# Density of states near the Fermi level and change in volume per atom of gallium-doped crystals

The table lists the density of states near the Fermi level and change in volume per atom of 10 gallium-doped crystals. All values were calculated with PBE in the unnamed plane-wave code.

| crystal | crystal structure | defect | DOS within 0.4 eV of the Fermi level (states/eV per atom) | change in volume (%) |
|---|---|---|---|---|
| Fe2Co2Ni3Pt | P4mm | Ga-doped, cell of 32 atoms | 0.854 | 0.813 |
| SrHg | CsCl type | Ga-doped, cell of 32 atoms | 0.693 | -0.442 |
| Ti3NbSi2Ge2 | Pm | Ga-doped, cell of 32 atoms | 0.613 | 0.264 |
| CoSi2 | fluorite | Ga-doped, cell of 24 atoms | 0.406 | 1.205 |
| MnAu2 | I4/mmm | Ga-doped, cell of 27 atoms | 0.332 | 0.218 |
| Co3NiSi8 | Pmmm | Ga-doped, cell of 24 atoms | 0.311 | 1.191 |
| Co4NiSi10 | R-3m | Ga-doped, cell of 45 atoms | 0.311 | 0.571 |
| Ni2Pt2Si3Ge | P4mm | Ga-doped, −2% biaxial strain in the (001) plane, cell of 32 atoms | 0.254 | 0.338 |
| Cd2SnSe3 | P-3m1 | Ga-doped, cell of 24 atoms | 0.159 | -2.051 |
| Si4GeC3 | P-43m | Ga-doped, cell of 64 atoms | 0.158 | 0.360 |

Knowing the change in volume per atom of a crystal in this table says little about its density of states near the Fermi level. Split the table into the 4 crystals that contain cobalt and the rest. The mean change in volume per atom is 0.945 % for the first group and -0.219 % for the second.